The following table summarizes the band gap, electron affinity and ionisation energy of 9 films that contain oxygen, as calculated with the unnamed plane-wave code at the r2SCAN+D3(BJ)-ATM level. The structures used here were obtained from a preceding relaxation with r2SCAN.

```
crystal           crystal structure    film  band gap (eV)  electron affinity (eV)  ionisation energy (eV)
LiNbO2(11-20)              P6_3/mmc   7.2 Å            0.5                    2.48                   3.028
ScIn2Cu3O6(010)                C2/m  14.8 Å            0.8                    3.44                   4.285
LaYO3(10-10)                    R32   6.9 Å            3.2                    1.34                   4.575
AlInCu2O4(10-10)              P-3m1  13.3 Å            0.6                    4.19                   4.817
MgZn4O5(110)                 I4/mmm   8.5 Å            1.7                    3.38                   5.083
LiNbO3(001)                    C2/c   4.9 Å            3.4                    3.13                   6.564
KNa2AsO4(100)                 I-42m  11.5 Å            4.0                    2.61                   6.569
TiO2(11-20)                  P6_222   9.5 Å            3.4                    4.16                   7.560
ZrHf3O8(100)                   Cmmm   6.8 Å            4.6                    3.18                   7.737
```

The largest band gap in the table is found for ZrHf3O8(100) (4.6 eV), and the smallest for LiNbO2(11-20) (0.5 eV). A tendency for the ionisation energy to be higher in crystals whose band gap is larger can be seen in the table. A deviation is observed for ScIn2Cu3O6(010) compared with AlInCu2O4(10-10). Its band gap is larger (0.8 eV against 0.6 eV), but its ionisation energy (4.285 eV) is lower than that of AlInCu2O4(10-10) (4.817 eV).